Table of band gaps for crystals of space group I-4

Below are calculated values of the band gaps for 13 crystals of space group I-4. The method is PBE, and the program is Quantum ESPRESSO 7.5. The structures used here come from an earlier relaxation with PBEsol. The mean atomic mass is not a result of the calculations. It follows from the formula.

| crystal | band gap (eV) | mean atomic mass (u) |
|---|---|---|
| BaSrTiSnO6 | 3.064 | 48.8 |
| HfGe5N8 | 1.528 | 46.7 |
| Ga2CdSe4 | 1.456 | 81.1 |
| SrCaSnPbO6 | 0.968 | 55.0 |
| Cd4HgS5 | 0.808 | 81.1 |
| Cd4HgTe5 | 0.448 | 128.8 |
| Ga5Sb4P | 0.341 | 86.7 |
| Cd4HgSe5 | 0.286 | 104.5 |
| GaInCu2Te4 | 0.275 | 102.8 |
| VAg4O4 | 0.000 | 60.7 |
| CdAu2SiSe4 | 0.000 | 106.3 |
| Na4VO4 | 0.000 | 23.0 |
| TlGe2SbN4 | 0.000 | 65.9 |

For these crystals, the mean atomic mass and the band gap appear unrelated. Along Cd4HgS5 0.808 eV, Cd4HgSe5 0.286 eV, Cd4HgTe5 0.448 eV, one element is replaced by the next one down its group. The band gap follows no steady direction.